**Calculated outward shift of the neighbours, maximum shift of a host atom and defect formation energy for boron vacancies in crystals that contain phosphorus**

For 13 boron vacancies in crystals that contain phosphorus we calculated the outward shift of the neighbours, maximum shift of a host atom and defect formation energy with MACE-MPA-0, using MACE 0.3.16, and the results are collected in the table below.

| crystal | crystal structure | defect | mean outward shift of neighbours (Å) | max. shift of a host atom (Å) | defect formation energy (eV) |
|---|---|---|---|---|---|
| BP | zinc blende | B vacancy, cell of 31 atoms | −0.110 | 0.11 | 2.34 |
| B3PN2 | P3m1 | B vacancy (next to 3 N), cell of 23 atoms | 0.123 | 0.12 | 2.69 |
| B6P | R-3m | B vacancy (next to 6 B), cell of 27 atoms | 0.036 | 0.16 | 2.21 |
| B2AsP | P-4m2 | B vacancy, cell of 31 atoms | −0.082 | 0.17 | 1.96 |
| B12AsP | R3m | B vacancy (site 3 of 4), cell of 55 atoms | 0.043 | 0.20 | 2.53 |
| B3SbAsP | P3m1 | B vacancy (next to 1 As and 3 P), cell of 23 atoms | −0.016 | 0.21 | 1.53 |
| BPO4 | I-4 | B vacancy, cell of 29 atoms | 0.031 | 0.23 | 11.05 |
| GaInBP3 | P3m1 | B vacancy, cell of 23 atoms | −0.291 | 0.29 | −0.09 |
| GaBP2 | R3m | B vacancy, +1.6% biaxial strain in the (0001) plane, cell of 27 atoms | 0.130 | 0.31 | 0.73 |
| B6PN5 | P31m | B vacancy (next to 3 N), cell of 35 atoms | 0.217 | 0.35 | 1.73 |
| B2PN | P3m1 | B vacancy (3-fold site), cell of 35 atoms | 0.370 | 0.37 | 0.65 |
| AlB2PN2 | Imm2 | B vacancy (next to 4 N), cell of 29 atoms | 0.349 | 0.39 | 0.75 |
| AlBP2 | R3m | B vacancy, cell of 27 atoms | −0.305 | 1.72 | −0.01 |

- The largest maximum shift of a host atom in the table belongs to the B vacancy in AlBP2, at 1.72 Å, while the B vacancy in BP has the smallest, at 0.11 Å.
- As a rule, though not in every case, the crystals with a larger maximum shift of a host atom are those with a lower defect formation energy.
- The B vacancy in BPO4 and the B vacancy in B6P run against this tendency. Although the maximum shift of a host atom of the B vacancy in BPO4 is larger, 0.23 Å as against 0.16 Å, its defect formation energy (11.05 eV) is higher than that of the B vacancy in B6P (2.21 eV).

The defect energies refer to neutral defects, with atoms exchanged with the pure elements.